# Data: mean nearest-neighbour distance and density of crystals of four elements

The following 15 crystals of four elements are listed with their mean nearest-neighbour distance and density, as calculated in VASP 6.6.1 with PBE. Mean atomic mass is fixed by the formula and is not a calculated quantity.

<table>
<tr><th>crystal</th><th>structure</th><th>mean nearest-neighbour distance (Å)</th><th>density (g/cm³)</th><th>mean atomic mass (u)</th></tr>
<tr><td>NaSnBr2Cl</td><td>P4/mmm</td><td>3.0759</td><td>2.96</td><td>67</td></tr>
<tr><td>KNaGeAs2</td><td>C2</td><td>2.7945</td><td>3.23</td><td>57</td></tr>
<tr><td>Ga4InSb2As3</td><td>Imm2</td><td>2.5737</td><td>5.23</td><td>86</td></tr>
<tr><td>Ti2Nb2Co5Ni</td><td>P4/mmm</td><td>2.5560</td><td>7.96</td><td>63</td></tr>
<tr><td>GaInCu2Se4</td><td>Aem2</td><td>2.4486</td><td>5.38</td><td>78</td></tr>
<tr><td>Ni5Ir3Si6Ge2</td><td>Pm</td><td>2.3457</td><td>9.03</td><td>74</td></tr>
<tr><td>Zr3Hf3C2N4</td><td>Amm2</td><td>2.2830</td><td>10.08</td><td>74</td></tr>
<tr><td>HfTa2Nb2C5</td><td>R-3m</td><td>2.2450</td><td>11.37</td><td>79</td></tr>
<tr><td>Sr2HfTaO6</td><td>P4/mmm</td><td>2.2118</td><td>7.59</td><td>63</td></tr>
<tr><td>Sr2ZrNbO6</td><td>I4/m</td><td>2.1672</td><td>5.49</td><td>46</td></tr>
<tr><td>LuYSc2O6</td><td>P4/mmm</td><td>2.1650</td><td>5.81</td><td>45</td></tr>
<tr><td>AlGaSbN</td><td>Cm</td><td>2.1242</td><td>5.08</td><td>58</td></tr>
<tr><td>Zr2Mn3Fe3N2</td><td>P-4m2</td><td>2.0799</td><td>7.92</td><td>54</td></tr>
<tr><td>BaSc2TiO6</td><td>R32</td><td>1.9925</td><td>4.52</td><td>37</td></tr>
<tr><td>Zr2HfSiO8</td><td>Cmm2</td><td>1.9390</td><td>6.16</td><td>43</td></tr>
</table>

In most cases, the larger the mean nearest-neighbour distance, the higher the mean atomic mass. One exception: KNaGeAs2, with mean nearest-neighbour distance 2.7945 Å, has a mean atomic mass of 57 u, while HfTa2Nb2C5, with mean nearest-neighbour distance 2.2450 Å, has 79 u. So KNaGeAs2 has the larger mean nearest-neighbour distance but its mean atomic mass is lower. Although Ga4InSb2As3 and Ti2Nb2Co5Ni are nearly equal in mean nearest-neighbour distance, at 2.5737 Å and 2.5560 Å, their mean atomic mass differs clearly, at 86 u and 63 u. Mean nearest-neighbour distance ranges from 1.9390 Å for Zr2HfSiO8 to 3.0759 Å for NaSnBr2Cl.